## Crystals that contain tellurium, calculated volume per atom and density

This page collects calculated volume per atom and density for 11 crystals that contain tellurium. The calculations were carried out in the unnamed plane-wave code at the PBEsol level. The mean atomic mass is derived from the formula of each crystal rather than calculated.

| crystal | volume per atom (Å³) | mean atomic mass (u) | density (g/cm³) |
|---|---|---|---|
| ZnHgPbTe3 (Imm2) | 35.6 | 142.7 | 6.7 |
| KGdTe2 (R-3m) | 34.9 | 112.9 | 5.4 |
| RbGaTe2 (P6_3/mmc) | 31.6 | 102.6 | 5.4 |
| HgSnPb2Te4 (Imm2) | 31.2 | 155.5 | 8.3 |
| CdTe5 (Pmna) | 30.7 | 125.1 | 6.8 |
| MgPbTeSe (R3m) | 26.9 | 109.5 | 6.8 |
| TeSe (Imma) | 26.6 | 103.3 | 6.5 |
| K2Ag8Te3Se3 (Pmm2) | 24.4 | 97.6 | 6.6 |
| Nb2Te3 (C2/m) | 23.7 | 113.7 | 8.0 |
| LiTiTe2 (P-3m1) | 22.3 | 77.5 | 5.8 |
| BaSrTe4O12 (Amm2) | 14.4 | 51.5 | 5.9 |

A tendency can be seen for the density to be higher in crystals whose mean atomic mass is higher. KGdTe2 and K2Ag8Te3Se3 go against this. Although the mean atomic mass of KGdTe2 (112.9 u) is higher than that of K2Ag8Te3Se3 (97.6 u), a lower density is obtained for KGdTe2: 5.4 g/cm³ against 6.6 g/cm³. For KGdTe2 and K2Ag8Te3Se3, the ordering in density is set by the volume per atom. The atoms of KGdTe2 take up more room (34.9 Å³ against 24.4 Å³), and this outweighs their higher mass, since density is the ratio of the two. The mean density is 7.3 g/cm³ for the 3 crystals that contain lead and 6.3 g/cm³ for all others. A nearly equal mean atomic mass (112.9 u and 113.7 u) does not imply a similar density, as is seen for KGdTe2 and Nb2Te3, with 5.4 g/cm³ and 8.0 g/cm³.